This entry covers 14 films that contain carbon. Their mean nearest-neighbour distance and surface energy were calculated with PET-OMat-S, using UPET 0.3.1.

| crystal | crystal structure | film | mean nearest-neighbour distance (Å) | surface energy (J/m²) |
|---|---|---|---|---|
| Si7C(100) | C2/m | 11.2 Å | 2.101 | -0.447 |
| K2Ge2CS(11-20) | P3m1 | 7.0 Å | 2.435 | -0.257 |
| Na2PtC2(11-20) | P-3m1 | 9.1 Å | 1.924 | 0.400 |
| Si2GeC(11-20) | P3m1 | 8.7 Å | 2.006 | 0.755 |
| Si3C(11-20) | P3m1 | 5.1 Å | 1.978 | 0.911 |
| Mg3RuC4(100) | Immm | 5.1 Å | 1.804 | 1.128 |
| ZrSiC2(11-20) | P3m1 | 4.9 Å | 1.950 | 1.438 |
| TaNb2CN2(001) | Immm | 4.7 Å | 2.156 | 1.530 |
| Ta2NbC3(10-11) | P-62m | 10.0 Å | 2.099 | 2.197 |
| Nb3CN2(100) | C2/m | 4.7 Å | 2.143 | 2.650 |
| Zr2CN(11-20) | R-3m | 6.6 Å | 2.138 | 2.670 |
| TaNbC2(010) | R-3m | 6.3 Å | 2.144 | 2.851 |
| Hf2CN(010) | C2/m | 4.9 Å | 2.223 | 3.197 |
| Ti2BC(010) | P2_1/m | 9.1 Å | 1.989 | 3.218 |

The highest surface energy here is 3.218 J/m², for Ti2BC(010). The lowest is -0.447 J/m², for Si7C(100). These data show no clear trend of mean nearest-neighbour distance with surface energy. Split the table into the 4 crystals that contain silicon and the rest. The mean surface energy is 0.664 J/m² for the first group and 1.958 J/m² for the second.